### Crystals of three elements: shear modulus, Poisson's ratio and bulk modulus

The table lists the shear modulus, Poisson's ratio and bulk modulus of 11 crystals of three elements. All values were calculated with PET-OMAD-S in UPET 0.3.1.

| crystal | shear modulus (GPa) | Poisson's ratio | bulk modulus (GPa) |
|---|---|---|---|
| LiLa2Rh2 (P4/mbm) | 18.36 | 0.38 | 68.3 |
| AlAuTe2 (R-3m) | 24.50 | 0.36 | 80.5 |
| Zr2TaC3 (I4/mmm) | 159.34 | 0.22 | 234.9 |
| MgZn2S3 (P3m1) | 25.90 | 0.33 | 67.8 |
| Na2HF (P4/mmm) | 26.86 | 0.15 | 29.9 |
| SiGeO4 (I4_1md) | 158.68 | 0.24 | 252.5 |
| Ga7Sb6As (R3m) | 27.08 | 0.27 | 49.9 |
| Na3SbSe4 (I-43m) | 6.95 | 0.35 | 20.9 |
| BiVO4 (I4_1/a) | 48.10 | 0.34 | 130.9 |
| LiScTe4 (P2_1/c) | 16.67 | 0.28 | 32.9 |
| Zr3Hf5N8 (Cm) | 146.04 | 0.26 | 257.2 |

Of all entries, Zr3Hf5N8 had the highest bulk modulus, at 257.2 GPa, and Na3SbSe4 the lowest, at 20.9 GPa. Where the shear modulus was higher, the bulk modulus was mostly higher too. Not every pair followed it. Na2HF had a higher shear modulus than LiLa2Rh2 (26.86 GPa against 18.36 GPa), but a bulk modulus of 29.9 GPa, which was lower than the 68.3 GPa of LiLa2Rh2. Likewise, Ga7Sb6As had a higher shear modulus than AlAuTe2, 27.08 GPa compared with 24.50 GPa. Its bulk modulus, at 49.9 GPa, was nevertheless lower than the 80.5 GPa recorded for AlAuTe2.